Calculated net spin moment per atom and degree of spin polarisation near the Fermi level of crystals of space group R3

The net spin moment per atom and degree of spin polarisation near the Fermi level reported here for 10 crystals of space group R3 are calculated values. I obtained them with PBE, as implemented in FLEUR, and list them in the table. All calculations start from structures that I relaxed previously with PBEsol. I obtained the mean atomic mass from the chemical formula alone, not from the calculations.

```
crystal    net moment per atom (μB)  mean atomic mass (u)  degree of spin polarisation (%)
Fe3Co3Pd                       1.86                 64.39                             59.2
Fe3RuPb4                       0.90                137.18                             36.0
Fe4Si3Pb                       0.52                 64.35                             75.5
Fe3RuSn4                       0.58                 92.93                             66.5
Co3RuSi4                       0.11                 48.78                             46.5
Fe3PdIr3                       1.15                121.52                              2.4
Fe3PdPt3                       1.45                122.74                             54.4
Co3PdPt3                       0.98                124.07                             54.8
TiFe2BiO6                      0.01                 46.45                             19.9
Fe4Si3Sn                       0.50                 53.29                             68.1
```

On the whole, the mean atomic mass rises with the net spin moment per atom: where the net spin moment per atom is larger, the mean atomic mass is mostly higher too. This does not hold for Fe3Co3Pd and Fe3RuPb4. Although Fe3Co3Pd has the larger net spin moment per atom (1.86 μB against 0.90 μB), its mean atomic mass (64.39 u) is lower than that of Fe3RuPb4 (137.18 u). The net spin moment per atom ranges from 0.01 μB for TiFe2BiO6 to 1.86 μB for Fe3Co3Pd. The 4 crystals that contain palladium have a mean net spin moment per atom of 1.36 μB, compared with 0.44 μB for the remaining ones.